### Table of computed elastic constant C33, Young's modulus and formation energy for crystals that contain rhodium

Below we give the elastic constant C33, Young's modulus and formation energy for 7 crystals that contain rhodium, as calculated with PET-OMAD-S in UPET 0.3.1.

```json
[
  {"crystal": "Rh2W2C (R-3m)", "C33 (GPa)": 527.98, "Young's modulus (GPa)": 328.24, "formation energy (eV/atom)": -0.0903},
  {"crystal": "AlRh2Mo (P4/mmm)", "C33 (GPa)": 328.00, "Young's modulus (GPa)": 322.18, "formation energy (eV/atom)": -0.6087},
  {"crystal": "AlCuRh2 (P4/mmm)", "C33 (GPa)": 259.15, "Young's modulus (GPa)": 216.10, "formation energy (eV/atom)": -0.5160},
  {"crystal": "TaAl7Rh3W (P312)", "C33 (GPa)": 287.27, "Young's modulus (GPa)": 176.09, "formation energy (eV/atom)": -0.3816},
  {"crystal": "Hf2Zn3Rh3 (P4mm)", "C33 (GPa)": 194.61, "Young's modulus (GPa)": 165.60, "formation energy (eV/atom)": -0.5525},
  {"crystal": "Zr2AlRh4Pb (R-3m)", "C33 (GPa)": 180.50, "Young's modulus (GPa)": 77.95, "formation energy (eV/atom)": -0.7526},
  {"crystal": "Li4HgRh2Si (R3m)", "C33 (GPa)": 154.02, "Young's modulus (GPa)": 77.93, "formation energy (eV/atom)": -0.4164}
]
```

Of all entries, Rh2W2C shows the highest elastic constant C33, at 527.98 GPa, while Li4HgRh2Si shows the lowest elastic constant C33, at 154.02 GPa. A higher Young's modulus mostly goes with a higher elastic constant C33 in this set. One exception is AlCuRh2: its Young's modulus is higher than that of TaAl7Rh3W (216.10 GPa against 176.09 GPa), yet its elastic constant C33 is lower (259.15 GPa against 287.27 GPa).